Results on basal-plane Drude plasma energy, elastic constant C13, Young's modulus and bulk modulus for crystals of three elements

The table below lists basal-plane Drude plasma energy, elastic constant C13, Young's modulus and bulk modulus for 11 crystals of three elements, all calculated at the PBEsol level with VASP.

\begin{tabular}{lrrrrr}
\hline
crystal & structure & basal-plane Drude plasma energy (eV) & C13 (GPa) & Young's modulus (GPa) & bulk modulus (GPa) \\
\hline
Ta3Ru2W & P4/mmm & 4.3 & 189.05 & 252.1 & 271 \\
AlRh2Mo & P4/mmm & 5.3 & 188.27 & 360.8 & 253 \\
Ti2TaRu3 & P4/mmm & 4.4 & 184.59 & 267.6 & 245 \\
NbNi2Si2 & I4/mmm & 3.2 & 163.75 & 228.9 & 209 \\
TiAl2Ru3 & P-3m1 & 4.7 & 146.17 & 289.7 & 226 \\
Al2RhMo & P4/mmm & 5.7 & 141.79 & 253.9 & 194 \\
TiAl2Ag & P4/mmm & 4.0 & 104.48 & 131.7 & 117 \\
ZrNiGe & P6\_3mc & 2.1 & 96.60 & 227.2 & 156 \\
AuRhSn2 & P-3m1 & 7.5 & 83.87 & 103.7 & 123 \\
In2CuAu & P-3m1 & 8.4 & 72.96 & 51.1 & 88 \\
SrAl2Si2 & P-3m1 & 2.4 & 30.51 & 96.5 & 62 \\
\hline
\end{tabular}

Among these crystals, In2CuAu has the highest basal-plane Drude plasma energy (8.4 eV) and ZrNiGe the lowest (2.1 eV). As far as this table goes, knowing the Young's modulus says little about the basal-plane Drude plasma energy. The 3 crystals that contain rhodium have a mean basal-plane Drude plasma energy of 6.2 eV, and the others one of 4.2 eV.